The table covers 8 nitrogen interstitials in crystals that contain oxygen. Its columns give the maximum shift of a host atom and defect formation energy, as calculated with PBEsol in VASP 6.6.1.

| crystal | crystal structure | defect | max. shift of a host atom (Å) | defect formation energy (eV) |
|---|---|---|---|---|
| Li3Ti8O16 | P-4m2 | N interstitial, cell of 28 atoms | 1.1 | 2.475 |
| CsO2 | I4/mmm | N interstitial, cell of 25 atoms | 1.4 | -1.055 |
| Hf2N2O | I4/mmm | N interstitial, cell of 26 atoms | 0.4 | 2.681 |
| CuO | P4_2/mmc | N interstitial, cell of 33 atoms | 1.0 | 2.659 |
| HfVO4 | Cmmm | N interstitial, cell of 25 atoms | 0.7 | 2.756 |
| Si4SeN4O | Cm | N interstitial, cell of 31 atoms | 0.5 | 3.940 |
| VO2 | P4_2/mnm | N interstitial, cell of 25 atoms | 0.7 | 3.630 |
| TiIrO4 | Cmmm | N interstitial, cell of 25 atoms | 0.9 | 3.593 |

Among these crystals, the maximum shift of a host atom is largest for the N interstitial in CsO2 and smallest for the N interstitial in Hf2N2O. The values are 1.4 Å and 0.4 Å. Crystals with a larger maximum shift of a host atom mostly have a lower defect formation energy. The tendency does not hold for the N interstitial in VO2 and the N interstitial in Hf2N2O. The maximum shift of a host atom of the N interstitial in VO2 is larger: 0.7 Å against 0.4 Å. But its defect formation energy is higher: 3.630 eV against 2.681 eV. Each defect is neutral. Its energy is given for atoms exchanged with the pure elements.